# Calculated shear modulus, Poisson's ratio, lattice parameter a and maximum zone-centre phonon frequency without LO shift of crystals of the Cu3Au type

Listed below are 13 crystals of the Cu3Au type with their shear modulus, Poisson's ratio, lattice parameter a and maximum zone-centre phonon frequency without LO shift. All values were computed with PET-MAD-S 1.6 using UPET.

```
crystal,shear modulus (GPa),Poisson's ratio,a (Å),"max. phonon at Γ, no LO shift (cm⁻¹)"
BaIn3,19.3,0.243,4.99,117
LaSn3,20.6,0.312,4.77,127
NaSn3,16.4,0.320,4.71,181
YSn3,9.9,0.416,4.70,142
AgSn3,8.2,0.426,4.61,102
YAl3,59.3,0.168,4.25,289
LaPd3,43.7,0.318,4.20,149
InPt3,63.8,0.340,4.02,178
TiAl3,66.6,0.218,3.96,363
HfIr3,180.0,0.210,3.95,177
TaIr3,208.9,0.195,3.90,169
NbIr3,199.0,0.204,3.90,175
TaRh3,143.4,0.251,3.87,217
```

A higher Poisson's ratio mostly goes with a lower shear modulus in these crystals. Counter to this, InPt3 combines a higher Poisson's ratio than BaIn3 (0.340 against 0.243) with a higher shear modulus (63.8 GPa against 19.3 GPa).